### Computed density of states near the Fermi level and formation energy for a set of crystals of space group P4/mmm

This table contains calculated density of states near the Fermi level and formation energy for 12 crystals of space group P4/mmm. Method: PBEsol. Code: GPAW. The column of mean atomic mass is obtained directly from the composition.

| crystal | DOS within 0.2 eV of the Fermi level (states/eV per atom) | mean atomic mass (u) | formation energy (eV/atom) |
|---|---|---|---|
| CuSnPF | 0.14 | 58 | −0.66 |
| Fe5Ni3Pt2 | 0.71 | 85 | −0.08 |
| BaMg4Si3 | 0.19 | 40 | −0.31 |
| TiCu2Au | 0.81 | 93 | −0.11 |
| Ni6PdPt | 1.57 | 82 | −0.01 |
| CsK | 0.95 | 86 | 0.00 |
| CoRuSn4 | 0.72 | 106 | −0.11 |
| TiAgRu2 | 1.16 | 89 | 0.04 |
| AlCo2W | 0.46 | 82 | −0.32 |
| NbPb2SbO6 | 0.23 | 73 | −1.60 |
| SnPbBi2O6 | 0.17 | 84 | −0.85 |
| HfTi2NiSi4 | 0.58 | 56 | −0.50 |

Crystals with a higher formation energy tend to have a higher density of states near the Fermi level. An exception is CuSnPF: its formation energy is higher than that of NbPb2SbO6 (−0.66 eV/atom against −1.60 eV/atom), yet its density of states near the Fermi level is lower (0.14 states/eV per atom against 0.23 states/eV per atom). The formation energy ranges from −1.60 eV/atom for NbPb2SbO6 to 0.04 eV/atom for TiAgRu2.